**Fermi velocity and degree of spin polarisation near the Fermi level of crystals that contain copper, a worked exercise**

The Fermi velocity and degree of spin polarisation near the Fermi level of 8 crystals that contain copper appear in the table that follows. They come from calculations with WC, carried out in SIESTA 5.4.2. The mean atomic mass is simply worked out from the formula, and so stands apart from the calculated values.

| crystal | mean Fermi velocity (×10⁵ m/s) | degree of spin polarisation (%) | mean atomic mass (u) |
|---|---|---|---|
| NiCuO2 (R-3m) | 2.176 | 84.8 | 38.6 |
| CoCu (CsCl type) | 3.202 | 68.7 | 61.2 |
| CoCu (WC type) | 3.141 | 66.6 | 61.2 |
| CoCu (R-3m) | 3.491 | 64.7 | 61.2 |
| CoCu3 (Imm2) | 2.995 | 51.2 | 62.4 |
| CoCu2Sn (Heusler) | 3.659 | 47.5 | 76.2 |
| CoCuAgSn (F-43m) | 4.322 | 39.5 | 87.3 |
| AlCu2Mo (F-43m) | 2.141 | 8.3 | 62.5 |

As a general tendency, where the mean atomic mass is higher, the degree of spin polarisation near the Fermi level is lower. Compare CoCu2Sn with AlCu2Mo. The mean atomic mass of CoCu2Sn is higher (76.2 u against 62.5 u), while its degree of spin polarisation near the Fermi level is higher (47.5 % against 8.3 %). At one end of the range of degrees of spin polarisation near the Fermi level stands NiCuO2, with 84.8 %. At the other end is AlCu2Mo, with 8.3 %.